Calculated distance to the site's neighbours and maximum gap near the Fermi level for point defects in crystals that contain sulfur

This table holds calculated distance to the site's neighbours and maximum gap near the Fermi level for 11 point defects in crystals that contain sulfur. The method is PBE, and the program is the unnamed code.

```
crystal,crystal structure,defect,mean distance to neighbours (Å),max. gap near the Fermi level (eV)
GeS,–,"25% Sb, sheet",2.8795,0.4
Zr3Hf2S10,–,"5% As, sheet",2.7294,0.6
KIn2AgS4,I-4,6.25% Cl,2.8169,0.6
MoS2,–,"Sb-doped, sheet, cell of 36 atoms",2.5904,0.7
MgHgS2,P-4m2,"Au-doped, cell of 32 atoms",2.5063,0.8
CdS,P6_3mc,"Se-doped, cell of 48 atoms",2.6581,1.0
Sn3Se2S4,–,"Zr-doped, sheet, cell of 36 atoms",2.6496,1.0
SnS2,Fd-3m,"Al-doped, cell of 24 atoms",2.4633,1.0
BaS,rock salt,25% N,3.2014,1.4
NaBiS2,R-3m,"Se-doped, cell of 28 atoms",2.9719,1.4
MgS,rock salt,"Se-doped, cell of 32 atoms",2.6791,2.7
```

The distance to the site's neighbours ranges from 2.4633 Å for Al-doped SnS2 up to 3.2014 Å for BaS with 25% N. No clear link between the distance to the site's neighbours and the maximum gap near the Fermi level shows up in these rows. Se-doped CdS and Se-doped MgS have nearly the same distance to the site's neighbours, 2.6581 Å and 2.6791 Å, but clearly different maximum gaps near the Fermi level: 1.0 eV against 2.7 eV.